For 11 bismuth-doped crystals that contain sulfur we calculated the distance to the site's neighbours and substitution energy with MACE-MPA-0+D3(BJ), using MACE, and the results are collected in the following table.

| crystal | crystal structure | defect | mean distance to neighbours (Å) | substitution energy (eV) |
|---|---|---|---|---|
| WMo3S8 | Pmm2 | Bi-doped, cell of 24 atoms | 2.63 | 6.215 |
| WMoSeS3 | P3m1 | Bi-doped, cell of 24 atoms | 2.67 | 5.321 |
| Y2CdS4 | spinel | Bi-doped, cell of 28 atoms | 2.68 | 1.293 |
| Ga4Te3S | P3m1 | Bi-doped, cell of 32 atoms | 2.71 | 1.428 |
| ZrSnSe2S2 | P3m1 | Bi-doped, cell of 24 atoms | 2.75 | 0.888 |
| Cd4Hg2SeS5 | P3m1 | Bi-doped, cell of 36 atoms | 2.81 | 0.439 |
| Hf2Se3S | P3m1 | Bi-doped, cell of 24 atoms | 2.83 | 4.082 |
| WMo3Se2S6 | Pmm2 | Bi-doped, cell of 24 atoms | 2.84 | 1.690 |
| WTeS | P-6m2 | Bi-doped, cell of 24 atoms | 2.87 | 0.658 |
| HfSeS | P-3m1 | Bi-doped, cell of 36 atoms | 2.87 | 4.197 |
| Zr2HfSeS5 | P3m1 | Bi-doped, cell of 36 atoms | 3.07 | 1.740 |

The highest substitution energy belongs to Bi-doped WMo3S8 (6.215 eV). The lowest substitution energy belongs to Bi-doped Cd4Hg2SeS5 (0.439 eV). The distance to the site's neighbours does not follow the substitution energy in any obvious direction for this set. Taking only the 3 crystals that contain molybdenum, we get a mean substitution energy of 4.409 eV. The other crystals give 1.841 eV. We treat the defects as neutral and take their energies relative to the pure elements, with which the atoms are exchanged.